## Screening crystals of space group R-3m by elastic constant C33 and Young's modulus

Here we give the elastic constant C33 and Young's modulus for 9 crystals of space group R-3m. These are calculated values, obtained with PET-OMAD-S in UPET 0.3.1.

\begin{tabular}{lrr}
\hline
crystal & C33 (GPa) & Young's modulus (GPa) \\
\hline
ZrSn3Te8 & 36.6 & 30.0 \\
LiPt2S3 & 43.2 & 34.4 \\
KBiS2 & 66.3 & 60.7 \\
LiYS2 & 76.2 & 77.5 \\
MgZrH6 & 143.4 & 146.2 \\
Zr3Hf2C5 & 391.8 & 367.4 \\
Hf4TaC5 & 427.7 & 414.8 \\
TiTaC2 & 432.5 & 405.6 \\
Si3Ge3N8 & 625.8 & 494.5 \\
\hline
\end{tabular}

The Young's modulus ranges from 30.0 GPa for ZrSn3Te8 to 494.5 GPa for Si3Ge3N8. Crystals with a higher elastic constant C33 tend to have a higher Young's modulus as well, though not without exceptions. Compare TiTaC2 and Hf4TaC5. The elastic constant C33 of TiTaC2 (432.5 GPa) is higher than that of Hf4TaC5 (427.7 GPa), but the Young's modulus of TiTaC2 (405.6 GPa) is lower than that of Hf4TaC5 (414.8 GPa). If we split the table into crystals that contain carbon and those that do not, the 3 in the first group have a mean Young's modulus of 395.9 GPa and the rest a mean of 140.6 GPa.